Table of minimum direct gap and ionisation energy for a set of films with (11-20) faces

For 8 films with (11-20) faces, the minimum direct gap and ionisation energy have been calculated with rVV10, using Quantum ESPRESSO 7.5. The results are collected in the table below. The geometries were not relaxed in the present calculations. They had been relaxed earlier with PBEsol.

```
crystal          crystal structure    film  minimum direct gap (eV)  ionisation energy (eV)
SnPbSeS(11-20)                 R3m  10.5 Å                      0.7                    4.44
Ga2SbAs(11-20)                 R3m   8.3 Å                      0.8                    4.83
HgCdTe2(11-20)                 R3m   9.2 Å                      0.8                    5.09
B2PN(11-20)                    R3m   7.2 Å                      0.9                    5.15
Al2CS(11-20)                   R3m   6.9 Å                      1.2                    4.97
Cd2SeS(11-20)                 P3m1   8.4 Å                      1.6                    6.04
LiCuBrCl(11-20)               P3m1  15.5 Å                      1.8                    5.13
MgSe(11-20)               wurtzite  10.5 Å                      2.7                    6.33
```

In general, the larger the minimum direct gap, the higher the ionisation energy, with some exceptions. The comparison of Al2CS(11-20) with HgCdTe2(11-20) runs against this tendency. Although the minimum direct gap of Al2CS(11-20) is larger, at 1.2 eV compared with 0.8 eV, its ionisation energy of 4.97 eV is lower than the 5.09 eV of HgCdTe2(11-20). Averaged over the 3 crystals that contain selenium, the ionisation energy is 5.60 eV. For the remaining crystals the mean is 5.03 eV.